### Outward shift of the neighbours and maximum shift of a host atom of point defects in crystals that contain gold

Here we turn to 17 point defects in crystals that contain gold, whose outward shift of the neighbours and maximum shift of a host atom were calculated with PBEsol. All calculations were made in GPAW 26.7.0, and the table below sets out the results.

```
crystal     crystal structure                                                                   defect  mean outward shift of neighbours (Å)  max. shift of a host atom (Å)
MnAuSn           half-Heusler                                             Sn vacancy, cell of 23 atoms                                −0.033                          0.033
Al2Au                  I4/mcm                                      Al-on-Au antisite, cell of 24 atoms                                 0.014                          0.165
Ca2AuAs                  Immm      As vacancy, −3% biaxial strain in the (110) plane, cell of 31 atoms                                −0.035                          0.131
Na3AuS2                  R-3c                                              S vacancy, cell of 23 atoms                                −2.005                          2.005
Ga2InAu2             P6_3/mmc                                      Ga-on-In antisite, cell of 30 atoms                                −0.091                          0.094
LuInAu2               Heusler                                             In vacancy, cell of 31 atoms                                −0.120                          0.120
In2Au            antifluorite                                             Au vacancy, cell of 23 atoms                                −0.137                          0.137
InAu2Sn2Sb              P-4m2                                             Sb vacancy, cell of 23 atoms                                 0.022                          0.192
Li4Au2SiSn                R3m                              Au vacancy (11-fold site), cell of 31 atoms                                −0.042                          0.223
Li3Au                   Fm-3m                       Au-on-Li antisite (next to 8 Li), cell of 32 atoms                                −0.062                          0.062
AgAuTe4                  P2/c                                      Ag-on-Au antisite, cell of 24 atoms                                 0.026                          0.033
CdAu                     R-3m                                      Cd-on-Au antisite, cell of 32 atoms                                 0.006                          0.055
YAu                 CsCl type                                       Au-on-Y antisite, cell of 32 atoms                                 0.155                          0.208
Ag3Au3Sn2               P-6m2                        Ag-on-Sn antisite (site 2 of 2), cell of 24 atoms                                −0.042                          0.049
Ga2Au            antifluorite                                      Ga-on-Au antisite, cell of 24 atoms                                 0.030                          0.030
Li2GaAu                 F-43m                                      Li-on-Ga antisite, cell of 32 atoms                                 0.017                          0.057
Li4GaAu2As                R3m  Au-on-Li antisite (next to 3 As, 4 Au, 3 Ga and 4 Li), cell of 32 atoms                                 0.019                          0.278
```

Of all the crystals in the table, the S vacancy in Na3AuS2 has the largest maximum shift of a host atom, 2.005 Å, and the Ga-on-Au antisite in Ga2Au the smallest, 0.030 Å. In this set of crystals, knowing the maximum shift of a host atom tells us little about the outward shift of the neighbours. The two show no clear connection.